Values of ionisation energy, electron affinity and band gap were computed with PBEsol in GPAW for 7 films with (010) faces that contain selenium. They are listed below. Before the calculations, the structures were relaxed using PBE.

```
crystal	crystal structure	film	ionisation energy (eV)	electron affinity (eV)	band gap (eV)
ZnHg2Se2S(010)	Cm	8.5 Å	5.63	4.68	0.955
Zn2Cd2Hg2Te3Se3(010)	–	9 Å, Se at the surface	5.42	4.57	0.849
BeCd2Se2S(010)	Imm2	18.4 Å	5.50	4.31	1.195
CuSbSe2(010)	Pnma	4.0 Å	4.56	4.30	0.257
AlAgSeS(010)	Cc	12.5 Å	5.81	4.19	1.621
Cd4Te3Se(010)	Cm	6.9 Å	5.57	3.87	1.704
Zn3Be3Se2S4(010)	Cm	5.6 Å	6.27	3.66	2.615
```

- With 2.615 eV, Zn3Be3Se2S4(010) has the largest band gap in the table, while CuSbSe2(010) has the smallest, 0.257 eV.
- A higher ionisation energy usually goes together with a larger band gap in this table.
- ZnHg2Se2S(010) has a higher ionisation energy than BeCd2Se2S(010) (5.63 eV against 5.50 eV), but its band gap is smaller (0.955 eV against 1.195 eV).
- For the 4 crystals that contain sulfur, the mean band gap is 1.597 eV. The rest have a mean of 0.937 eV.